# Single layers: band gap and mean nearest-neighbour distance

Listed below are 17 single layers together with their band gap and mean nearest-neighbour distance, as obtained from calculations with PBEsol in the unnamed code.

```json
[
  {"crystal": "TiPtTeSe2S", "band gap (eV)": 0.000, "mean nearest-neighbour distance (Å)": 2.4387},
  {"crystal": "Sc3InTe5Se", "band gap (eV)": 0.000, "mean nearest-neighbour distance (Å)": 2.8319},
  {"crystal": "TaWS4", "band gap (eV)": 0.000, "mean nearest-neighbour distance (Å)": 2.4140},
  {"crystal": "VWSeS3", "band gap (eV)": 0.000, "mean nearest-neighbour distance (Å)": 2.3720},
  {"crystal": "TaSn2SeS5", "band gap (eV)": 0.000, "mean nearest-neighbour distance (Å)": 2.4829},
  {"crystal": "NbCoTe2", "band gap (eV)": 0.000, "mean nearest-neighbour distance (Å)": 2.5204},
  {"crystal": "Nb2W2MoS10", "band gap (eV)": 0.000, "mean nearest-neighbour distance (Å)": 2.4040},
  {"crystal": "Mo3Te3Se2S", "band gap (eV)": 1.382, "mean nearest-neighbour distance (Å)": 2.5343},
  {"crystal": "In5SbSe9", "band gap (eV)": 0.424, "mean nearest-neighbour distance (Å)": 2.6666},
  {"crystal": "TiPtTeS3", "band gap (eV)": 0.000, "mean nearest-neighbour distance (Å)": 2.3917},
  {"crystal": "ReMoS4", "band gap (eV)": 0.000, "mean nearest-neighbour distance (Å)": 2.3768},
  {"crystal": "Ti2ReMoSeS7", "band gap (eV)": 0.000, "mean nearest-neighbour distance (Å)": 2.3905},
  {"crystal": "MnFeF4", "band gap (eV)": 0.000, "mean nearest-neighbour distance (Å)": 2.0822},
  {"crystal": "Si2Sn2Te3Se3S2", "band gap (eV)": 0.000, "mean nearest-neighbour distance (Å)": 2.4918},
  {"crystal": "Bi5SbTe3Se6", "band gap (eV)": 0.594, "mean nearest-neighbour distance (Å)": 2.8948},
  {"crystal": "SnPb3Se4", "band gap (eV)": 0.921, "mean nearest-neighbour distance (Å)": 2.7701},
  {"crystal": "Sb2Te2Se", "band gap (eV)": 0.798, "mean nearest-neighbour distance (Å)": 2.9298}
]
```

The data suggest that band gap and mean nearest-neighbour distance are linked, in the sense that a larger mean nearest-neighbour distance is mostly found together with a larger band gap. A counterexample is provided by Mo3Te3Se2S and Sc3InTe5Se. The former has the larger band gap, 1.382 eV as opposed to 0.000 eV, but the smaller mean nearest-neighbour distance, 2.5343 Å as opposed to 2.8319 Å. Of all crystals listed, Sb2Te2Se shows the largest mean nearest-neighbour distance (2.9298 Å). At the other end of the range stands MnFeF4, with 2.0822 Å.